## Table of volume per atom, transverse speed of sound, formation energy and density: crystals that contain arsenic

We calculated the volume per atom, transverse speed of sound, formation energy and density of 10 crystals that contain arsenic with PBEsol, using the unnamed plane-wave code. The results are collected in the table.

| crystal | structure | volume per atom (Å³) | transverse speed of sound (km/s) | formation energy (eV/atom) | density (g/cm³) |
|---|---|---|---|---|---|
| Hf2AsP | P6_3/mmc | 18.26 | 2.85 | -1.2747 | 10.5 |
| Ti4Co4SbAs3 | P-43m | 14.74 | 3.57 | -0.8329 | 7.3 |
| Ca3Ag3AsP2 | P-62c | 19.61 | 2.89 | -0.8101 | 5.5 |
| Al3As2P | P3m1 | 22.02 | 3.55 | -0.4777 | 3.3 |
| TaMoAs4 | P2/m | 17.10 | 3.15 | -0.4039 | 9.3 |
| Al10GaInAs12 | Amm2 | 23.21 | 3.09 | -0.4007 | 4.0 |
| Mg2AsH | P4/mmm | 16.09 | 3.56 | -0.3994 | 3.2 |
| Al2In2SbAsP2 | Pmm2 | 25.40 | 2.69 | -0.2521 | 4.4 |
| CdSnAsP | Cc | 26.45 | 2.24 | -0.0899 | 5.3 |
| Al2GaB3As6 | P3m1 | 17.95 | 3.49 | 0.0194 | 4.7 |

As a rule, the transverse speed of sound is lower where the volume per atom is larger, though the rule is not strict. The tendency does not hold for Al3As2P and Hf2AsP. With 22.02 Å³ against 18.26 Å³, Al3As2P has the larger volume per atom, but with 3.55 km/s against 2.85 km/s, its transverse speed of sound is higher. The mean transverse speed of sound is 2.84 km/s for the 5 crystals that contain phosphorus and 3.37 km/s for all others.